For 6 single layers, the effective electron mass and band gap were calculated with SCAN, using GPAW. The results are given in the table below. All calculations used structures that had been relaxed beforehand with r2SCAN+D3(BJ).

```
crystal	electron mass (mₑ)	band gap (eV)
Ga2TeSe	0.166	1.7
Ga2TeS	0.207	1.3
GaInS2	0.228	2.3
GaTeCl	0.301	2.6
MoS2	0.425	1.7
CdCl2	0.472	4.6
```

In most cases, a larger band gap goes together with a larger effective electron mass. Compare GaInS2 and MoS2: the band gap is larger for GaInS2 (2.3 eV as opposed to 1.7 eV), yet the effective electron mass of GaInS2 is smaller, at 0.228 mₑ against 0.425 mₑ. Averaged over the 3 crystals that contain tellurium, the effective electron mass is 0.225 mₑ, compared with 0.375 mₑ for the rest.